Young's modulus, bulk modulus, formation energy and density of crystals of three elements

The table below lists the Young's modulus, bulk modulus, formation energy and density of 9 crystals of three elements. All values were calculated with SevenNet-l3i5+D3(BJ) in SevenNet 0.13.0.

| crystal | Young's modulus (GPa) | bulk modulus (GPa) | formation energy (eV/atom) | density (g/cm³) |
|---|---|---|---|---|
| Si3SnO8 (Pmm2) | 353.3 | 261.51 | -2.3422 | 5.1 |
| AlGaO3 (R32) | 288.6 | 220.55 | -2.4996 | 5.2 |
| Al2CO (Ima2) | 194.1 | 173.63 | -1.2258 | 3.0 |
| Y3SbO6 (R3) | 106.1 | 97.85 | -2.9641 | 5.4 |
| Ca4PdS6 (R-3c) | 64.3 | 57.58 | -1.6498 | 3.4 |
| MgSn5O6 (Pmm2) | 53.7 | 36.38 | -1.5098 | 5.6 |
| LuNbS6 (Pm) | 45.5 | 38.98 | -1.1282 | 4.9 |
| GaInSe2 (P-6m2) | 32.1 | 31.23 | -0.5047 | 5.2 |
| Pb2I3Br (P3m1) | 14.1 | 12.72 | -0.9686 | 6.0 |

- Crystals with a higher bulk modulus generally also had a higher Young's modulus.
- This did not hold for LuNbS6 and MgSn5O6. The bulk modulus of LuNbS6, 38.98 GPa, exceeded that of MgSn5O6, 36.38 GPa, but the Young's modulus of LuNbS6 was lower, at 45.5 GPa against 53.7 GPa.
- The highest Young's modulus in the table was found for Si3SnO8 (353.3 GPa), the lowest for Pb2I3Br (14.1 GPa).
- Separating the 5 crystals that contain oxygen from the others gave a mean Young's modulus of 199.2 GPa for the former and 39.0 GPa for the latter.